For 6 crystals of space group Immm, I calculated the minimum direct gaps with SCAN in VASP, and the results are in the table below. The crystal structures were relaxed with r2SCAN before these calculations. As for the mean atomic mass, that is taken from the formula rather than calculated.

\begin{tabular}{lrr}
\hline
crystal & minimum direct gap (eV) & mean atomic mass (u) \\
\hline
Cs3HF2 & 3.774 & 73.0 \\
Lu2TaNbO8 & 2.766 & 62.6 \\
ZrHf2O6 & 4.020 & 60.5 \\
TaNbO5 & 2.459 & 50.6 \\
ZrGe2O6 & 1.435 & 36.9 \\
ZrTi2O6 & 1.935 & 31.4 \\
\hline
\end{tabular}

ZrHf2O6 has the largest minimum direct gap in the table, at 4.020 eV, and ZrGe2O6 the smallest, at 1.435 eV. Where the mean atomic mass is higher, the minimum direct gap tends to be larger too. Compare Cs3HF2 with ZrHf2O6. The mean atomic mass of Cs3HF2 is higher (73.0 u against 60.5 u), and still its minimum direct gap of 3.774 eV is smaller than that of ZrHf2O6, which is 4.020 eV.